The table below lists the volume per atom and density of states near the Fermi level of 16 crystals that contain tantalum, as calculated with BEEF-vdW in VASP. The mean atomic mass in the table is not a result of the calculations. It follows directly from the chemical formula.

| crystal | structure | mean atomic mass (u) | volume per atom (Å³) | DOS within 0.2 eV of the Fermi level (states/eV per atom) |
|---|---|---|---|---|
| ZrTaVN3 | P-6 | 60.86 | 11.25 | 0.389 |
| TaNbVN3 | P-6 | 61.14 | 10.85 | 0.266 |
| BaNaTa2O6 | P4/mmm | 61.82 | 13.41 | 0.183 |
| TiTa2Si6 | C222 | 64.25 | 14.41 | 0.249 |
| TaAl3 | I4/mmm | 65.47 | 15.91 | 0.172 |
| TiTaAlC | P6_3mc | 66.95 | 14.15 | 0.352 |
| HfTaVN3 | P-6 | 75.40 | 11.19 | 0.349 |
| TaAlCu | Imma | 90.49 | 14.70 | 0.550 |
| Hf2TaC3 | I4/mmm | 95.66 | 12.04 | 0.214 |
| TaAlRu2 | Heusler | 102.52 | 14.85 | 0.029 |
| TaCu2 | P6/mmm | 102.68 | 14.11 | 0.356 |
| TaCuRu2 | Heusler | 111.66 | 14.63 | 1.327 |
| TiTa | P4/nmm | 114.41 | 17.78 | 1.919 |
| Ta3Co2Cu | P4/mmm | 120.71 | 14.60 | 1.060 |
| Ta3Pd2 | I4/mmm | 151.14 | 17.16 | 0.710 |
| TaPt | P4/mmm | 188.01 | 16.56 | 0.611 |

On the whole, crystals with a larger volume per atom also have a higher mean atomic mass. The tendency does not hold in every case. Compare TaAl3 and TaCu2: the former has the larger volume per atom (15.91 Å³ against 14.11 Å³), but its mean atomic mass is lower (65.47 u against 102.68 u).

With volumes per atom of 14.41 Å³ and 14.60 Å³, TiTa2Si6 and Ta3Co2Cu are almost alike in this respect, yet the mean atomic mass is 64.25 u for the one and 120.71 u for the other. Grouping the table, we obtain a mean volume per atom of 11.10 Å³ for the 3 crystals that contain vanadium and of 14.95 Å³ for all others. The volume per atom ranges from 10.85 Å³ for TaNbVN3 to 17.78 Å³ for TiTa.